Numerical experiment: formation energy, maximum zone-centre phonon frequency without LO shift and volume per atom of crystals of four elements

The table lists the formation energy, maximum zone-centre phonon frequency without LO shift and volume per atom of 10 crystals of four elements, all calculated with PBEsol in the unnamed plane-wave code.

```
crystal      structure  formation energy (eV/atom)  max. phonon at Γ, no LO shift (cm⁻¹)  volume per atom (Å³)
TiMnCo4Pb2      P4/nmm                      0.0996                                246.85                 13.90
In2AgAuS4          I-4                     −0.3677                                308.22                 23.72
Zn3Sn2As2O2     I4/mmm                     −0.5130                                483.93                 16.53
Al2In4P3N3          Cm                     −0.2090                                519.49                 18.01
YSc3InN5          I4mm                     −1.5062                                641.84                 12.15
Zr2Nb2CN3         P4mm                     −1.4030                                652.19                 11.30
Zr2TaSbN4        P-6m2                     −0.9901                                675.69                 12.48
KLaTi2O6         I-42m                     −3.1103                                801.23                 11.70
Al5InPN5          P3m1                     −0.9326                                809.92                 12.55
YV2AlO8            I-4                     −2.6962                                834.78                 10.40
```

The volume per atom and the formation energy broadly go together: crystals whose volume per atom is larger mostly have a higher formation energy. An exception is In2AgAuS4: its volume per atom is larger than that of TiMnCo4Pb2 (23.72 Å³ against 13.90 Å³), yet its formation energy is lower (−0.3677 eV/atom against 0.0996 eV/atom). Dividing the table by whether the crystals contain indium gives a mean volume per atom of 16.61 Å³ for the 4 that do and 12.72 Å³ for those that do not.